For 9 crystals of three elements, the minimum optical phonon frequency, maximum zone-centre phonon frequency without LO shift and mean nearest-neighbour distance were calculated with PET-OMat-S using UPET 0.3.1. The results are given in the table below.

| crystal | structure | min. optical phonon at Γ (cm⁻¹) | max. phonon at Γ, no LO shift (cm⁻¹) | mean nearest-neighbour distance (Å) |
|---|---|---|---|---|
| Si5GeC6 | P31m | 225.69 | 825.37 | 1.901 |
| Li2CuO2 | Immm | 230.64 | 612.55 | 1.955 |
| NiMoSi2 | Pmn2_1 | 125.40 | 440.97 | 2.386 |
| Cd3CoS4 | Amm2 | 45.24 | 296.41 | 2.422 |
| Fe6PtGe | P4/mmm | 105.69 | 271.33 | 2.564 |
| CoNiPt2 | Cm | 90.06 | 228.08 | 2.594 |
| ZrVMo2 | P2/m | 132.76 | 257.32 | 2.671 |
| Cs3NaH4 | Pmmm | -324.95 | 766.99 | 2.919 |
| CsKAu2 | P4/mmm | 30.70 | 115.52 | 3.545 |

On the whole, the mean nearest-neighbour distance and the minimum optical phonon frequency moved in opposite directions: crystals whose mean nearest-neighbour distance was larger mostly had a lower minimum optical phonon frequency. An exception was ZrVMo2, whose mean nearest-neighbour distance of 2.671 Å exceeded the 2.422 Å of Cd3CoS4, while its minimum optical phonon frequency of 132.76 cm⁻¹ was higher than the 45.24 cm⁻¹ of Cd3CoS4. The mean nearest-neighbour distance ranged from 1.901 Å for Si5GeC6 to 3.545 Å for CsKAu2. Negative values in the table denote imaginary phonon frequencies, which indicated that the structure was not stable in this form.